The table lists the density and formation energy of 11 crystals that contain beryllium, calculated with PBEsol in ABINIT. Only the mean atomic mass is taken directly from the formula.

| crystal | density (g/cm³) | formation energy (eV/atom) | mean atomic mass (u) |
|---|---|---|---|
| Be6TeS5 (Cm) | 3.09 | −0.9350 | 28.50 |
| MgBeSe2 (P3m1) | 3.73 | −0.9085 | 47.81 |
| Be4TeSe3 (P-43m) | 4.58 | −0.6597 | 50.07 |
| Be3Te2S (Cc) | 4.55 | −0.5514 | 52.38 |
| MgBe2P2 (P-3m1) | 2.46 | −0.4973 | 20.86 |
| Be6Te5S (Cm) | 4.87 | −0.4398 | 60.34 |
| VBeFe2 (Heusler) | 7.11 | −0.2799 | 42.91 |
| ZnBeSn2As4 (I-4) | 5.42 | −0.1514 | 76.44 |
| BeS3 (P-42_1m) | 2.26 | −0.1499 | 26.30 |
| BeHgSn2As4 (I-4) | 6.24 | −0.0596 | 93.34 |
| BeSn2PbAs4 (I-4) | 5.80 | 0.0635 | 94.17 |

A higher mean atomic mass mostly goes with a higher density. A counterexample is Be6Te5S, whose mean atomic mass of 60.34 u is higher than the 42.91 u of VBeFe2, while its density, 4.87 g/cm³, is lower than the 7.11 g/cm³ found for VBeFe2. With a volume per atom of 20.6 Å³ against 10.0 Å³, the atoms of Be6Te5S occupy more room than those of VBeFe2, and this more than offsets their greater mass, making Be6Te5S the less dense crystal.